Calculated density and volume per atom of crystals that contain tellurium

The table below lists the density and volume per atom of 8 crystals that contain tellurium, calculated with PBE in the unnamed code. The mean atomic mass requires no calculation, since it is determined by the formula alone.

| crystal | structure | density (g/cm³) | mean atomic mass (u) | volume per atom (Å³) |
|---|---|---|---|---|
| B2Te | antifluorite | 5.1 | 49.74 | 16.2 |
| CdTeSe4 | P6/mmm | 6.5 | 92.65 | 23.8 |
| NbTlTe4 | I4/mmm | 6.1 | 134.61 | 36.7 |
| NbTe | Imm2 | 5.7 | 110.25 | 32.3 |
| Be3TeF4 | P1 | 2.7 | 28.83 | 17.6 |
| Mg5NiTe6 | P-4m2 | 4.0 | 78.82 | 32.4 |
| Cd3Hg2Te5 | I-4m2 | 6.3 | 137.64 | 36.5 |
| Zn2CdTe3 | P3m1 | 5.5 | 104.33 | 31.7 |

The volume per atom ranges from 16.2 Å³ for B2Te to 36.7 Å³ for NbTlTe4. Crystals with a higher mean atomic mass tend to have a larger volume per atom as well. One counterexample is Zn2CdTe3, whose mean atomic mass of 104.33 u is higher than that of Mg5NiTe6 (78.82 u). Its volume per atom of 31.7 Å³ is nevertheless smaller than the 32.4 Å³ found for Mg5NiTe6.

PBE usually gives volumes slightly larger than measured, and so densities slightly too low.